We calculate the density of states near the Fermi level and net spin moment per atom of 9 films with (100) faces that contain germanium with PBE, using Quantum ESPRESSO, and collect the results in the table below.

| crystal | crystal structure | film | DOS within 0.2 eV of the Fermi level (states/eV per atom) | net moment per atom (μB) |
|---|---|---|---|---|
| VWMoSi2Ge(100) | – | 8 Å, V at the surface | 0.8 | 0.148 |
| Na2Mn3Al5Ge5(100) | – | 10 Å, Na at the surface | 0.5 | 0.475 |
| MnFeGe4(100) | – | 9 Å, Ge at the surface | 0.7 | 0.537 |
| Fe2SiGe(100) | P2_1 | 13.7 Å | 0.9 | 0.614 |
| Mn3Fe3Ge8Pb4(100) | – | 9 Å, Pb at the surface | 0.8 | 0.636 |
| Mn3Al5Fe2Ge5(100) | – | 10 Å, Fe at the surface | 0.5 | 0.704 |
| Mn3Cr2Al5Ge5(100) | – | 10 Å, Cr at the surface | 0.5 | 0.769 |
| MnAlGe(100) | – | 10 Å, Mn at the surface | 0.5 | 0.790 |
| LaMnFeGe2(100) | I-4m2 | 6.2 Å | 0.8 | 0.877 |

The net spin moment per atom ranges from 0.148 μB for VWMoSi2Ge(100) to 0.877 μB for LaMnFeGe2(100). We find no clear link between net spin moment per atom and density of states near the Fermi level in these data.